## Crystals of space group R32: net spin moments per atom

The table listed the net spin moments per atom of 7 crystals of space group R32, calculated with HSE06 in VASP 6.6.1. The crystal structures had been relaxed beforehand with PBEsol. Unlike the other columns, the mean atomic mass was derived from the formula rather than calculated.

| crystal | net moment per atom (μB) | mean atomic mass (u) |
|---|---|---|
| NdLu2YO6 | 0.3 | 68 |
| VAlO3 | 0.4 | 25 |
| LaV2BiO6 | 0.4 | 55 |
| PrSc3B4O12 | 0.1 | 26 |
| LaDyAl2O6 | 0.5 | 45 |
| LaRu2BiO6 | 0.2 | 65 |
| LaFe2BiO6 | 1.0 | 56 |

Of the crystals listed, LaFe2BiO6 had the largest net spin moment per atom, 1.0 μB, and PrSc3B4O12 had the smallest net spin moment per atom, 0.1 μB. No clear relation between the net spin moment per atom and the mean atomic mass appeared in this table.